## Computed formation energy, volume per atom, density and density of states near the Fermi level for a set of crystals of three elements

The table lists the formation energy, volume per atom, density and density of states near the Fermi level of 10 crystals of three elements, which I calculated with rev-vdW-DF2 in VASP 6.6.1.

| crystal | structure | formation energy (eV/atom) | volume per atom (Å³) | density (g/cm³) | DOS within 0.2 eV of the Fermi level (states/eV per atom) |
|---|---|---|---|---|---|
| CrPC | R-3m | 0.4401 | 10.9 | 4.8 | 0.67 |
| VGe2As | R3m | 0.0994 | 18.7 | 6.0 | 0.64 |
| MoAsI | P-6m2 | 0.0879 | 21.6 | 7.6 | 0.96 |
| Al2SbCl | P-6m2 | −0.1433 | 26.7 | 3.3 | 0.27 |
| In3SbTe6 | R3m | −0.2133 | 31.4 | 6.5 | 0.32 |
| Zn2CrSe4 | P-42m | −0.3650 | 25.6 | 4.6 | 0.34 |
| V2Te3Se | P3m1 | −0.3926 | 23.9 | 6.5 | 0.48 |
| ZrPtSe4 | P2/m | −0.7773 | 23.1 | 7.2 | 0.09 |
| TaMoS4 | Pm | −1.1124 | 18.4 | 6.1 | 0.45 |
| Zr3Te2Se4 | P-3m1 | −1.2047 | 26.6 | 5.9 | 0.23 |

The highest formation energy I found is that of CrPC (0.4401 eV/atom). The lowest formation energy is that of Zr3Te2Se4 (−1.2047 eV/atom). Broadly, the formation energy rises with the density of states near the Fermi level across the table, though not in every case. V2Te3Se and Al2SbCl go against this. V2Te3Se has the higher density of states near the Fermi level of the two (0.48 states/eV per atom against 0.27 states/eV per atom), but its formation energy of −0.3926 eV/atom is lower than the −0.1433 eV/atom of Al2SbCl. Averaged over the 4 crystals that contain selenium, the formation energy is −0.6849 eV/atom, against −0.1403 eV/atom for the rest.